UPET 0.3.1 calculations with PET-OMAD-S gave the Young's modulus, bulk modulus, elastic constant C11 and elastic constant C44 of the 6 crystals that contain aluminium set out in the table.

\begin{tabular}{lrrrrr}
\hline
crystal & structure & Young's modulus (GPa) & bulk modulus (GPa) & C11 (GPa) & C44 (GPa) \\
\hline
AlMoN2 & R-3m & 546.85 & 309.93 & 578 & 250 \\
YAl3N4 & Pm-3m & 381.51 & 210.07 & 377 & 187 \\
TaAlRu2 & Heusler & 336.16 & 237.04 & 417 & 132 \\
Y3Sc2AlN6 & P3m1 & 296.29 & 184.37 & 344 & 124 \\
AlGa2BN4 & P3m1 & 203.69 & 210.81 & 292 & 97 \\
AlGaBiAs & P3m1 & 59.31 & 50.20 & 78 & 22 \\
\hline
\end{tabular}

Elastic constant C11 runs from 78 GPa for AlGaBiAs up to 578 GPa for AlMoN2. Where the elastic constant C11 is higher, the elastic constant C44 is mostly higher as well, though not in every case. It does not hold for TaAlRu2 against YAl3N4: elastic constant C11 417 GPa against 377 GPa, but elastic constant C44 132 GPa against 187 GPa, so the elastic constant C44 of TaAlRu2 is lower.